This table contains 18 crystals of space group P4/mmm. Their Poisson's ratio, Debye temperature and elastic constant C33 were not taken from experiment but calculated with PET-MAD-S 1.6 in UPET.

```
crystal        Poisson's ratio  elastic Debye temperature (K)  C33 (GPa)
YScN2                     0.17                            716      346.9
HfTaC2                    0.23                            496      570.4
TaAl6W                    0.23                            470      313.5
Li5GaTeN2                 0.24                            373      164.7
Ba2InSbO6                 0.25                            462      215.3
Al3CuRu2                  0.25                            523      288.7
LuAlIn2                   0.27                            246      103.5
VMoC2                     0.28                            683      566.7
NaSc2AgTe2Se2             0.29                            281      149.5
ScH2F                     0.29                            522      297.3
HgPbSe2                   0.30                            184       95.0
TaSF2                     0.33                            352      370.2
Zr2TiAl                   0.35                            296      110.5
Ag3Au                     0.36                            195      114.8
SrCdF4                    0.37                            304      153.3
AgPt                      0.39                            205      168.7
Pt5Rh                     0.40                            212      275.0
La2MgInAg4                0.45                            104       72.9
```

Of all entries, YScN2 has the highest Debye temperature, at 716 K, and La2MgInAg4 the lowest, at 104 K. Crystals with a higher elastic constant C33 tend to have a higher Debye temperature as well.

Against this tendency, the Debye temperature of TaSF2 (352 K) is lower than that of Al3CuRu2 (523 K), even though the elastic constant C33 of TaSF2 (370.2 GPa) is higher than that of Al3CuRu2 (288.7 GPa). Likewise, a higher elastic constant C33 is obtained for AgPt than for Zr2TiAl (168.7 GPa against 110.5 GPa), while the Debye temperature of AgPt, at 205 K, is lower than the 296 K computed for Zr2TiAl. The average Debye temperature differs between the 4 crystals that contain silver (196 K) and the rest of the table (417 K).